# Values of maximum gap near the Fermi level and maximum atomic spin moment in point defects in crystals that contain oxygen

Here are 6 point defects in crystals that contain oxygen with their maximum gap near the Fermi level and maximum atomic spin moment. The values were calculated with revPBE, using VASP 6.6.1. For the crystal structures, a relaxation with another method, PBEsol, was done first.

<table>
<tr><th>crystal</th><th>crystal structure</th><th>defect</th><th>max. gap near the Fermi level (eV)</th><th>max. spin moment of an atom (μB)</th></tr>
<tr><td>Al4SnO8</td><td>C2/m</td><td>Al vacancy (4-fold site), cell of 25 atoms</td><td>3.4</td><td>0.534</td></tr>
<tr><td>Ba3TiMoO8</td><td>R3m</td><td>Ba vacancy (6-fold site), cell of 25 atoms</td><td>2.8</td><td>0.482</td></tr>
<tr><td>MgGa2O4</td><td>spinel</td><td>Mg vacancy, cell of 27 atoms</td><td>2.9</td><td>0.393</td></tr>
<tr><td>HfTiO4</td><td>P2_1/m</td><td>P-doped, cell of 48 atoms</td><td>1.4</td><td>0.174</td></tr>
<tr><td>Mg2Pd3O8</td><td>P6_3mc</td><td>Mg vacancy (6-fold site), cell of 25 atoms</td><td>0.8</td><td>0.158</td></tr>
<tr><td>HfCdAs2O8</td><td>I-4m2</td><td>Ge-doped, cell of 36 atoms</td><td>2.8</td><td>0.100</td></tr>
</table>

As a rough guide, the crystals whose maximum gap near the Fermi level is larger are mostly also the ones whose maximum atomic spin moment is larger. Compare Ge-doped HfCdAs2O8 with P-doped HfTiO4: the maximum gap near the Fermi level is 2.8 eV for Ge-doped HfCdAs2O8 and 1.4 eV for P-doped HfTiO4, so Ge-doped HfCdAs2O8 has the larger maximum gap near the Fermi level. Even so, its maximum atomic spin moment of 0.100 μB is smaller than the 0.174 μB of P-doped HfTiO4. The Al vacancy in Al4SnO8 has the largest maximum gap near the Fermi level in the table, at 3.4 eV. The smallest maximum gap near the Fermi level belongs to the Mg vacancy in Mg2Pd3O8, at 0.8 eV.